Below are calculated values of density and minimum direct gap for 7 crystals that contain cadmium. The calculations used revPBE+D3(BJ) in GPAW. The mean atomic mass is not a calculated result. It follows from the formula.

| crystal | structure | mean atomic mass (u) | density (g/cm³) | minimum direct gap (eV) |
|---|---|---|---|---|
| MgCdTe2 | I-42d | 97.98 | 4.933 | 1.833 |
| MgCdSe2 | I-42d | 73.66 | 4.593 | 1.814 |
| CdS | zinc blende | 72.23 | 4.858 | 1.271 |
| K4CdP2 | R-3m | 47.25 | 2.249 | 1.194 |
| Cd4SeS3 | P-43m | 78.10 | 5.088 | 1.102 |
| CdTe | wurtzite | 120.00 | 5.890 | 0.929 |
| CdHgS2 | P-4m2 | 94.28 | 6.199 | 0.459 |

The minimum direct gap is largest for MgCdTe2, with 1.833 eV. It is smallest for CdHgS2, with 0.459 eV. In this table, the minimum direct gap tends to be smaller where the density is higher. Compare MgCdTe2 with K4CdP2. The density of MgCdTe2 is higher, at 4.933 g/cm³ versus 2.249 g/cm³. Its minimum direct gap, at 1.833 eV versus 1.194 eV, is larger all the same. Split the table into the 3 crystals that contain sulfur and the rest. The mean minimum direct gap is 0.944 eV for the first group and 1.442 eV for the second.